### Calculated minimum direct gap and electron affinity of sheets that contain chlorine

Calculated minimum direct gap and electron affinity are given for 15 sheets that contain chlorine. The calculations used rev-vdW-DF2 and were run in Quantum ESPRESSO 7.5.

```
crystal                       form  minimum direct gap (eV)  electron affinity (eV)
CoIrCl6               single layer                      1.1                    5.40
Ge2NCl                single layer                      1.2                    4.73
GeSnPCl                   2 layers                      1.3                    4.76
ZrNCl                 single layer                      2.1                    4.96
ZnGeCl6               single layer                      2.4                    5.43
SnPbCl2O2             single layer                      2.5                    5.06
Cd3Br4Cl2                 2 layers                      3.1                    4.46
PbCl2         parallel, Cl over Pb                      3.2                    4.51
CdSnCl4               single layer                      3.4                    3.97
PbHClO                single layer                      3.4                    2.74
CdCl2      turned 180°, Cl over Cl                      3.6                    4.50
CdSiCl6               single layer                      3.8                    3.99
ZnCl2                     4 layers                      4.1                    3.85
MgCl2                     4 layers                      5.6                    2.63
CaCl2                 single layer                      6.0                    2.61
```

The minimum direct gap and the electron affinity broadly move in opposite directions: a larger minimum direct gap usually comes with a smaller electron affinity. The tendency does not hold for ZnGeCl6 compared with Ge2NCl. With a larger minimum direct gap (2.4 eV, against 1.2 eV for Ge2NCl), ZnGeCl6 has a larger electron affinity, 5.43 eV against 4.73 eV. A further exception is CdSiCl6. Its minimum direct gap is larger than that of PbHClO (3.8 eV against 3.4 eV), yet its electron affinity is larger (3.99 eV against 2.74 eV). The largest minimum direct gap in the table belongs to CaCl2 (6.0 eV), the smallest to CoIrCl6 (1.1 eV). For the 3 crystals in the table that contain germanium, the minimum direct gap averages 1.6 eV. The remaining crystals average 3.5 eV.